Crystals that contain tungsten: densities

The table below lists the densities of 9 crystals that contain tungsten, as calculated with MS2 in VASP. The mean atomic mass is not a result of the calculations but follows directly from the chemical formula.

```
crystal,structure,mean atomic mass (u),density (g/cm³)
Zr2HfW3N6,P3,83.0,12.0
HfNbWC3,P3m1,81.9,12.2
TiNbWC3,P3m1,60.1,9.5
ZrWMo4N6,P3m1,61.9,10.0
CuW,P4/nmm,123.7,15.0
WMo3N4,P-6m2,66.0,11.0
ZrNbWC3,P3m1,67.3,9.9
HfWN2,P-6,97.6,14.3
TiWCN,R3m,64.4,10.7
```

At the upper end of the range of densities stands CuW with 15.0 g/cm³, and at the lower end TiNbWC3 with 9.5 g/cm³. As a rule, those crystals whose density is higher also have a mean atomic mass that is higher.

An exception is TiWCN compared with ZrNbWC3. Its density is higher: 10.7 g/cm³ versus 9.9 g/cm³. Its mean atomic mass is lower: 64.4 u versus 67.3 u. ZrNbWC3 has heavier atoms than TiWCN yet is less dense. The larger volume per atom, 11.340 Å³ against 10.010 Å³, accounts for this. Replacing one element by its heavier congeners gives TiNbWC3 9.5 g/cm³, ZrNbWC3 9.9 g/cm³, HfNbWC3 12.2 g/cm³, and the density increases each time. For the 4 crystals that contain carbon, the density averages 10.6 g/cm³. The other crystals have a mean value of 12.5 g/cm³.